## How crystals of space group C2/m that contain nitrogen compare in lattice parameter c, density and mean nearest-neighbour distance

The lattice parameter c, density and mean nearest-neighbour distance shown for these 6 crystals of space group C2/m that contain nitrogen are calculated values, obtained with HSE06 in VASP. The mean atomic mass column is read off the formula, not computed in the runs.

\begin{tabular}{lrrrr}
\hline
crystal & mean atomic mass (u) & c (Å) & density (g/cm³) & mean nearest-neighbour distance (Å) \\
\hline
LiN3 & 12.2 & 4.9046 & 1.9 & 1.43 \\
Ca2HgC3N6 & 33.4 & 5.3649 & 3.8 & 1.53 \\
Mg2HgC3N6 & 30.8 & 5.1330 & 4.3 & 1.49 \\
Sc5GaN6 & 31.5 & 5.4613 & 4.7 & 2.22 \\
Cd2HgC3N6 & 45.5 & 5.2742 & 5.5 & 1.52 \\
CdHg2C3N6 & 52.8 & 5.2803 & 6.3 & 1.52 \\
\hline
\end{tabular}

At the top stands Sc5GaN6, whose lattice parameter c of 5.4613 Å is the largest in the table. At the other end lies LiN3, at 4.9046 Å. Crystals with a larger mean nearest-neighbour distance tend to have a larger lattice parameter c as well.